Table of calculated ionisation energy, band gap and electron affinity for films that contain cadmium

The ionisation energy, band gap and electron affinity reported here for 8 films that contain cadmium are calculated values. They were obtained with VASP 6.6.1, using HSE06. Structural relaxation was carried out with LDA before the calculations reported here.

| crystal | crystal structure | film | ionisation energy (eV) | band gap (eV) | electron affinity (eV) |
|---|---|---|---|---|---|
| Cd2Pb3S5(001) | – | 15 Å, Cd at the surface | 4.962 | 0.162 | 4.8 |
| CdS(001) | rock salt | 16.2 Å | 5.582 | 1.180 | 4.4 |
| CdTe(110) | zinc blende | 11.4 Å | 5.689 | 2.194 | 3.5 |
| Cd3Te2Se(11-20) | P3m1 | 8.9 Å | 5.850 | 2.274 | 3.6 |
| CdHgTeS(11-20) | P3m1 | 8.7 Å | 5.929 | 1.918 | 4.0 |
| Cd2TeS(11-20) | P3m1 | 8.6 Å | 6.050 | 2.474 | 3.6 |
| CdHgSeS(11-20) | R3m | 8.4 Å | 6.116 | 1.928 | 4.2 |
| CdO(110) | zinc blende | 3.5 Å | 6.524 | 2.203 | 4.3 |

Of the crystals listed, Cd2TeS(11-20) has the largest band gap (2.474 eV) and Cd2Pb3S5(001) the smallest band gap (0.162 eV). The band gaps and electron affinities in the table are broadly anticorrelated: crystals with a larger band gap mostly show a smaller electron affinity. One deviation from the trend is found when CdO(110) is compared with CdHgTeS(11-20): with a larger band gap (2.203 eV against 1.918 eV), CdO(110) nevertheless has an electron affinity that is larger (4.3 eV against 4.0 eV). Among the crystals in the table, 4 contain tellurium. Their mean band gap is 2.215 eV, while that of the others is 1.368 eV. Although the band gaps of CdTe(110) and CdO(110) are almost equal, at 2.194 eV and 2.203 eV, their electron affinities are clearly different, at 3.5 eV and 4.3 eV.